Sheets that contain antimony: computed energy above the bulk, mean nearest-neighbour distance, band gap and layer spacing

This entry collects energy above the bulk, mean nearest-neighbour distance, band gap and layer spacing of 15 sheets that contain antimony, each obtained with LDA in SIESTA.

| crystal | form | energy above the bulk (J/m²) | mean nearest-neighbour distance (Å) | band gap (eV) | layer spacing (Å) |
|---|---|---|---|---|---|
| ScSbTeSe2 | 2 layers | 0.637 | 2.7797 | 0.0 | 9.567 |
| Sb2Te2Se | 3 layers | 0.420 | 2.9551 | 0.3 | 9.642 |
| Sb2TeSe2 | 2 layers | 0.387 | 2.9134 | 0.3 | 9.543 |
| Bi2Sb2Te5Se | 2 layers | 0.380 | 3.0250 | 0.4 | 9.932 |
| InSb3Te6 | 2 layers | 0.401 | 2.9822 | 0.2 | 9.857 |
| ScSbTe2S | 2 layers | 0.715 | 2.8133 | 0.0 | 9.630 |
| Sb2Te3 | 3 layers | 0.413 | 3.0291 | 0.3 | 9.904 |
| Sb4Te5Se | 2 layers | 0.358 | 3.0015 | 0.3 | 9.893 |
| GaSbTeSe2 | 2 layers | 0.367 | 2.7605 | 0.0 | 9.418 |
| BiSbS3 | 3 layers | 0.318 | 2.7429 | 0.3 | 8.835 |
| TaSbSe4 | 2 layers | 0.352 | 2.6011 | 0.0 | 6.099 |
| ScGe2SbSe5 | 2 layers | 0.483 | 2.7342 | 0.0 | 15.775 |
| ScSbTe2Se | 3 layers | 0.704 | 2.8570 | 0.0 | 9.763 |
| SnBiSbTe4 | 2 layers | 0.359 | 3.0663 | 0.4 | 13.646 |
| BiSbTe3 | 3 layers | 0.374 | 3.0573 | 0.3 | 9.967 |

- The mean nearest-neighbour distance ranges from 2.6011 Å for TaSbSe4 to 3.0663 Å for SnBiSbTe4.
- In general, the mean nearest-neighbour distance is larger where the band gap is larger.
- Compare BiSbS3 with ScSbTe2Se: the band gap is 0.3 eV against 0.0 eV, while the mean nearest-neighbour distance is 2.7429 Å against 2.8570 Å, so the mean nearest-neighbour distance of BiSbS3 is smaller despite its larger band gap.